# Point defects in crystals that contain oxygen: distance to the site's neighbours, gap between filled and empty levels and change in volume per atom

We calculated the distance to the site's neighbours, gap between filled and empty levels and change in volume per atom of 7 point defects in crystals that contain oxygen. The method was PBEsol. The program was the unnamed code. The results are collected in the table below.

```
crystal    crystal structure                      defect  mean distance to neighbours (Å)  gap between filled and empty levels (eV)  change in volume (%)
BiVO4                 I4_1/a                     3.12% S                           2.2985                                      1.64                  2.73
GaAgO2                  R-3m  Pb-doped, cell of 28 atoms                           2.3144                                      0.00                  2.32
Al2SiGeO7                 Cm                     14.3% F                           1.6126                                      0.38                 30.71
K3TaO8                 I-42m  Rb-doped, cell of 24 atoms                           2.7534                                      3.27                  1.68
SiO2                  rutile                    6.25% Se                           1.9592                                      3.81                  2.81
InCu7O4                 C2/m   F-doped, cell of 36 atoms                           2.2390                                      0.00                 -5.87
Mg2ZnO3                P-3m1  Bi-doped, cell of 48 atoms                           2.3038                                      0.00                  4.93
```

The gap between filled and empty levels and the distance to the site's neighbours do not follow each other in any clear way. Knowing one does not tell you the other in this table.